Calculated elastic constant C44, mean nearest-neighbour distance and elastic constant C11 of crystals that contain niobium

Calculations with SevenNet-l3i5 in SevenNet 0.13.0 provided the elastic constant C44, mean nearest-neighbour distance and elastic constant C11 for the 14 crystals that contain niobium in the following table.

| crystal | structure | C44 (GPa) | mean nearest-neighbour distance (Å) | C11 (GPa) |
|---|---|---|---|---|
| NbW3 | Fm-3m | 80.5 | 2.79 | 389.7 |
| TaNb3Zn2Ge4Sb2 | I4mm | 38.3 | 2.73 | 246.1 |
| NbZn2 | cubic Laves | 51.2 | 2.67 | 233.8 |
| NbVCo3Cu3 | P-4m2 | 49.3 | 2.53 | 298.3 |
| Nb2Se5 | I4/mmm | 5.9 | 2.50 | 53.0 |
| Ba2ZrNbO6 | Fm-3m | 60.3 | 2.25 | 282.9 |
| Zr2HfNb2N5 | I4mm | 73.7 | 2.24 | 407.1 |
| NbN | I4_1md | 109.5 | 2.23 | 552.7 |
| Sr3LiNbO6 | R-3c | 40.6 | 2.18 | 161.6 |
| CsNbO3 | P4mm | 22.3 | 2.15 | 142.3 |
| Ti2Nb3VN6 | P3m1 | 110.1 | 2.14 | 355.6 |
| Na2TaNbO6 | R3 | 41.6 | 2.03 | 198.2 |
| Li2NbBiO6 | R-3 | 72.9 | 2.00 | 210.4 |
| YNbSi2O8 | I-4 | 53.9 | 1.75 | 352.1 |

On the whole, the elastic constant C44 follows the elastic constant C11, with a higher elastic constant C11 usually accompanied by a higher elastic constant C44. For NbVCo3Cu3 and Li2NbBiO6, the tendency is reversed. Although NbVCo3Cu3 has the higher elastic constant C11 (298.3 GPa against 210.4 GPa), its elastic constant C44 of 49.3 GPa is lower than that of Li2NbBiO6, 72.9 GPa.

In the data for TaNb3Zn2Ge4Sb2 and Na2TaNbO6, too, the tendency does not hold. The elastic constant C11 is higher for TaNb3Zn2Ge4Sb2 (246.1 GPa) than for Na2TaNbO6 (198.2 GPa), yet the elastic constant C44 of TaNb3Zn2Ge4Sb2 is lower, with 38.3 GPa against 41.6 GPa. Split by whether they contain nitrogen, the crystals give mean values of elastic constant C11 of 438.5 GPa for the 3 that do and 233.5 GPa for those that do not. For Ti2Nb3VN6 and YNbSi2O8, the elastic constant C11 is nearly identical (355.6 GPa, 352.1 GPa), while the elastic constant C44 is 110.1 GPa and 53.9 GPa respectively. Among these crystals, the highest elastic constant C11 belongs to NbN, at 552.7 GPa, and the lowest to Nb2Se5, at 53.0 GPa.